We calculate the volume per atom and density of 15 elemental crystals with PBEsol, using the unnamed code, and collect the results in the table below.

```
crystal  structure  volume per atom (Å³)  density (g/cm³)
Ba            R-3m                 57.36              4.0
I              bcc                 32.59              6.5
S          diamond                 22.92              2.3
Ge            Ia-3                 20.87              5.8
As        I4_1/amd                 19.39              6.4
Si             R-3                 17.72              2.6
Ag            R-3m                 16.62             10.8
Re           Pm-3m                 16.62             18.6
Al           Pm-3n                 16.60              2.7
Mo             fcc                 15.53             10.3
Mo          I4/mmm                 15.51             10.3
S              bcc                 14.87              3.6
Re           P-3m1                 14.58             21.2
Be          P4/mmm                 10.70              1.4
Fe             fcc                  9.87              9.4
```

We find no clear connection between the density and the volume per atom of these crystals. In units of u and Å³, the ratio of mean atomic mass to volume per atom, times 1.6605, gives the density in g/cm³. The volume per atom ranges from 9.87 Å³ for Fe to 57.36 Å³ for Ba.